Calculations with PBE, run in VASP 6.6.1, supplied the formation energy, density of states near the Fermi level and mean nearest-neighbour distance of the 11 crystals that contain silver collected in the table below. One column stands apart: the mean atomic mass is read off the formula, not obtained from the calculations.

```
crystal,formation energy (eV/atom),DOS within 0.2 eV of the Fermi level (states/eV per atom),mean nearest-neighbour distance (Å),mean atomic mass (u)
Ag2F (CdI2 type),-0.710,0.128,2.50,78
Mg2Ag5 (C2/m),-0.181,0.268,2.90,84
NaAg4Sb2 (R-3m),-0.097,0.300,2.91,100
In2Ag3Au3Sn (P3m1),-0.044,0.368,2.77,140
ZnAg (CsCl type),-0.043,0.250,2.76,87
AlAg3 (Fm-3m),-0.040,0.276,2.82,88
TiCu2Ag (Heusler),0.010,0.817,2.66,71
Ag3Bi (Cu3Au type),0.061,0.308,3.10,133
TiTaAg2 (P2/m),0.231,0.839,2.85,111
Ag2P (P6/mmm),0.416,0.386,2.74,82
Ag2B (rutile),0.781,0.370,2.21,76
```

Ag2B has the smallest mean nearest-neighbour distance in the table (2.21 Å), and Ag3Bi the largest (3.10 Å). In most cases, the crystals with the higher mean atomic mass are also the ones with the larger mean nearest-neighbour distance. The trend does not always hold. In2Ag3Au3Sn has a higher mean atomic mass than Mg2Ag5 (140 u against 84 u), yet its mean nearest-neighbour distance is smaller: 2.77 Å compared with 2.90 Å.